**Calculated formation energy, volume per atom and density of crystals of three elements**

The table lists the formation energy, volume per atom and density of 8 crystals of three elements, calculated with PET-OMat-S in UPET. The mean atomic mass is not a calculated result but follows from the chemical formula.

```
crystal   structure  formation energy (eV/atom)  mean atomic mass (u)  volume per atom (Å³)  density (g/cm³)
Al2Ga3P5         Cm                     −0.5039                  41.8                20.871             3.33
NbVC2          R-3m                     −0.4501                  42.0                10.250             6.80
Si4Ge5Sn      I-4m2                      0.0559                  59.4                23.369             4.22
ZrNb3Si4       Pmmm                     −0.3684                  60.3                16.547             6.05
Zr2TaC2    P6_3/mmc                     −0.6715                  77.5                14.939             8.61
NbCoRu         Imma                     −0.0927                  84.3                14.205             9.85
AlGa6Sb7        R3m                     −0.1420                  92.7                30.051             5.12
InNi2Au      P4/mmm                     −0.1098                 107.3                14.781            12.05
```

- A larger volume per atom mostly goes with a lower density, though not in every case.
- Compared with Al2Ga3P5, AlGa6Sb7 has a larger volume per atom (30.051 Å³ versus 20.871 Å³) and yet a higher density (5.12 g/cm³ versus 3.33 g/cm³).
- Although AlGa6Sb7 has the larger volume per atom, its density exceeds that of Al2Ga3P5. Its mean atomic mass of 92.7 u, compared with 41.8 u for Al2Ga3P5, accounts for this.
- The mean volume per atom is 13.667 Å³ among the 3 crystals that contain niobium and 20.802 Å³ among the rest.